We calculated the elastic constant C11, volume per atom and elastic constant C44 of 8 crystals of space group P3m1 that contain phosphorus with PET-OMat-S+D3(BJ), using UPET. The table collects the results.

```
crystal,C11 (GPa),volume per atom (Å³),C44 (GPa)
Al2GaP3,160,20.227,43
Al2InP3,140,21.890,35
Al2Ga4As3P3,136,21.521,35
Ga2InP3,133,21.936,35
Al2GaIn3P6,129,22.794,32
ZrPCl,109,22.735,10
Zn2PBr,93,23.422,3
Zn4P2IBr,91,24.326,3
```

The elastic constant C11 ranges from 91 GPa for Zn4P2IBr up to 160 GPa for Al2GaP3. Crystals with a higher elastic constant C44 mostly have a higher elastic constant C11 too. Of the crystals here, 4 contain aluminium. The elastic constant C11 averages 141 GPa among them and 106 GPa among the rest.